For 11 crystals that contain potassium, the elastic constant C11, volume per atom, band gap and formation energy were calculated with PBEsol in the unnamed code and are given in the table.

```
crystal            C11 (GPa)  volume per atom (Å³)  band gap (eV)  formation energy (eV/atom)
K4BrCl3 (R-3m)            30                  31.5           4.55                       -1.96
K4Br3Cl (Im-3m)           46                  29.4           4.15                       -1.83
K2ZrSb2S6 (P-3)           73                  26.5           1.54                       -1.00
RbKNb2O6 (P4/mmm)        343                  12.9           1.49                       -2.56
K4CdP2 (R-3m)             31                  35.1           0.86                       -0.34
K2TiSb2S6 (P-3)           80                  25.2           0.80                       -0.92
KAgTe (P4/nmm)            53                  29.3           0.73                       -0.59
K5Sr2Sb3 (I4/mmm)         33                  40.6           0.53                       -0.61
KGeSb (P6_3mc)            56                  31.4           0.23                       -0.25
K2ZnCdP2 (P-6m2)         108                  25.6           0.22                       -0.37
K2MnCoF6 (P4/mmm)        121                  13.7           0.00                       -2.32
```

A tendency is seen for the elastic constant C11 to be lower in crystals whose volume per atom is larger. This does not hold for K5Sr2Sb3 and K4BrCl3. The volume per atom of K5Sr2Sb3 is larger, 40.6 Å³ against 31.5 Å³, while its elastic constant C11 is higher, 33 GPa against 30 GPa. The highest elastic constant C11 in the table is found for RbKNb2O6 (343 GPa), the lowest for K4BrCl3 (30 GPa).